### Change in volume per atom, substitution energy and distance to the site's neighbours of point defects in crystals that contain gallium

This table holds the change in volume per atom, substitution energy and distance to the site's neighbours that I calculated for 18 point defects in crystals that contain gallium. The calculations were done with PBEsol in the unnamed code.

```
crystal     crystal structure                      defect  change in volume (%)  substitution energy (eV)  mean distance to neighbours (Å)
Ba3Al3Ga2            P6_3/mmc  In-doped, cell of 32 atoms                   1.2                      0.12                           2.8432
GaAgTe2                 I-42d  Ge-doped, cell of 32 atoms                   0.9                      1.21                           2.7325
YGaO3                    Pnma  Cd-doped, cell of 40 atoms                   2.6                      4.39                           2.1640
GaIn2Sb3                 Imm2  As-doped, cell of 30 atoms                  −1.4                     −0.12                           2.6003
Ga6P5N                     Cm  Cd-doped, cell of 36 atoms                   1.1                      0.94                           2.3090
GaFeCo2               Heusler  Ge-doped, cell of 32 atoms                   0.1                      0.02                           2.4244
GaAlP2                    R3m  In-doped, cell of 28 atoms                   1.4                      0.51                           2.5436
Zn2GaCuS4               I-42m  Ag-doped, cell of 32 atoms                   0.9                      1.87                           2.4403
Sc2GaIn2N5                 Cm   S-doped, cell of 30 atoms                   5.2                      1.39                           2.4908
AlGaO3                     Cm  Cd-doped, cell of 30 atoms                   3.2                      4.85                           2.0664
GaInAs2                   R3m  Si-doped, cell of 28 atoms                   0.4                      1.22                           2.4332
GaN                  wurtzite  Mo-doped, cell of 36 atoms                   1.7                      3.74                           2.0065
Lu3GaO6                   R-3  Pb-doped, cell of 40 atoms                   3.8                      4.45                           2.2689
LaGaO3                   R-3c  Cd-doped, cell of 30 atoms                   3.6                      4.56                           2.1484
GaCuHg2S4                 I-4  In-doped, cell of 32 atoms                   0.9                     −0.09                           2.5208
Ga5As3P2                  R3m   C-doped, cell of 40 atoms                  −2.4                      2.84                           2.0508
YScGaN3                  P3m1  Pb-doped, cell of 24 atoms                   3.2                      6.94                           2.3750
AlGa8Ni6                  R-3  Ge-doped, cell of 30 atoms                   0.0                      0.30                           2.3865
```

I find the largest distance to the site's neighbours for In-doped Ba3Al3Ga2 (2.8432 Å) and the smallest for Mo-doped GaN (2.0065 Å). Sorting by substitution energy shows a tendency: the crystals with a higher substitution energy mostly have a smaller distance to the site's neighbours. Pb-doped YScGaN3 and C-doped Ga5As3P2 are an exception. Pb-doped YScGaN3 has the higher substitution energy (6.94 eV against 2.84 eV). Yet its distance to the site's neighbours is larger, at 2.3750 Å against 2.0508 Å. Another exception concerns Ge-doped GaAgTe2 and Ge-doped GaFeCo2: Ge-doped GaAgTe2 has the higher substitution energy (1.21 eV against 0.02 eV), yet its distance to the site's neighbours is larger than that of Ge-doped GaFeCo2 (2.7325 Å against 2.4244 Å). The mean distance to the site's neighbours is 2.1619 Å for the 4 crystals that contain oxygen and 2.4398 Å for those that do not.